The following table gives density of states near the Fermi level and work function for 16 films with (110) faces, as calculated by GPAW at the WC level. Input structures: relaxed with r2SCAN.

| crystal | crystal structure | film | DOS within 0.2 eV of the Fermi level (states/eV per atom) | work function (eV) |
|---|---|---|---|---|
| Li2GaAu(110) | F-43m | 4.4 Å | 0.267 | 3.05 |
| CaHg(110) | CsCl type | 15.8 Å | 0.655 | 3.22 |
| YAg(110) | CsCl type | 15.2 Å | 0.816 | 3.37 |
| LiCdPtSn(110) | F-43m | 9.2 Å | 0.332 | 4.00 |
| LiPd2Ge(110) | Heusler | 4.2 Å | 0.433 | 4.05 |
| MnRhSb(110) | half-Heusler | 4.2 Å | 0.704 | 4.33 |
| TiNbCu2(110) | P4mm | 8.8 Å | 0.940 | 4.39 |
| TiFe(110) | CsCl type | 16.5 Å | 0.573 | 4.49 |
| Ti2AlCu(110) | Pmmm | 4.6 Å | 1.354 | 4.58 |
| Mo(110) | bcc | 11.1 Å | 0.804 | 4.59 |
| SnAs(110) | rock salt | 16.2 Å | 0.428 | 4.59 |
| ScAl2GaP4(110) | P4/mmm | 5.2 Å | 0.284 | 4.74 |
| Ag5Au4(110) | I4/mmm | 12.2 Å | 0.296 | 4.76 |
| MoAs2(110) | C2/m | 12.1 Å | 0.591 | 4.80 |
| FeSi2(110) | fluorite | 5.7 Å | 0.703 | 4.83 |
| NiSi(110) | Pmmn | 8.8 Å | 0.245 | 4.83 |

With work function values of 4.58 eV and 4.59 eV, Ti2AlCu(110) and SnAs(110) are close in work function. Their density of states near the Fermi level differs clearly: 1.354 states/eV per atom against 0.428 states/eV per atom. No clear dependence of density of states near the Fermi level on work function is apparent in these data. Mean work function: 3.70 eV for the 3 crystals that contain lithium, 4.42 eV for the rest.